**Crystals that contain nickel: formation energy, net spin moment per atom and band gap on the k-point mesh**

This brief covers 18 crystals that contain nickel. Their formation energy, net spin moment per atom and band gap on the k-point mesh were calculated with PBE+U, run in VASP 6.6.1. Gaps under 0.1 eV are given as zero. Mean atomic masses are given for reference and follow from the formulae.

| crystal | structure | mean atomic mass (u) | formation energy (eV/atom) | net moment per atom (μB) | gap on the k-point mesh (eV) |
|---|---|---|---|---|---|
| Rb2KNi3F9 | P4/mmm | 37.1 | -2.65 | 0.13 | 4.6 |
| Na2NiSe2O6 | R-3m | 32.6 | -1.55 | 0.00 | 4.1 |
| K2FeNiF7 | Imma | 29.6 | -2.78 | 0.27 | 3.6 |
| CsFeNiF5 | Imma | 42.8 | -2.58 | 0.25 | 3.1 |
| SrNi2Ge2O7 | Cmcm | 38.5 | -2.04 | 0.00 | 2.6 |
| V2ZnNiO7 | C2 | 30.7 | -2.07 | 0.18 | 2.6 |
| RbNiSO4 | P2_1 | 34.3 | -1.70 | 0.14 | 2.3 |
| Li2MgNiF7 | Imma | 20.9 | -2.85 | 0.00 | 2.3 |
| Ni3SeO6 | P2_1/c | 35.1 | -1.12 | 0.20 | 1.5 |
| CsZnNiF6 | Imma | 41.2 | -2.47 | 0.00 | 1.4 |
| Na6Li2Ni5O10 | Cm | 26.3 | -1.38 | 0.09 | 1.1 |
| Mn4CoNi3O12 | C2/m | 32.3 | -1.45 | 0.15 | 0.5 |
| Mn2Ni3O7 | Cmc2_1 | 33.2 | -1.34 | 0.83 | 0.0 |
| GaNiCuF6 | P321 | 34.0 | -2.29 | 0.22 | 0.0 |
| LiNi2Rh3O8 | Cm | 40.1 | -1.33 | 0.00 | 0.0 |
| EuCo3Ni2P3 | Cmcm | 59.9 | -0.73 | 0.00 | 0.0 |
| VZnNi4O8 | F-43m | 34.2 | -1.53 | 0.50 | 0.0 |
| Mg2GaNiO5 | Ima2 | 28.6 | -2.19 | 0.11 | 0.0 |

Sorting by net spin moment per atom does not bring the mean atomic mass into any clear order.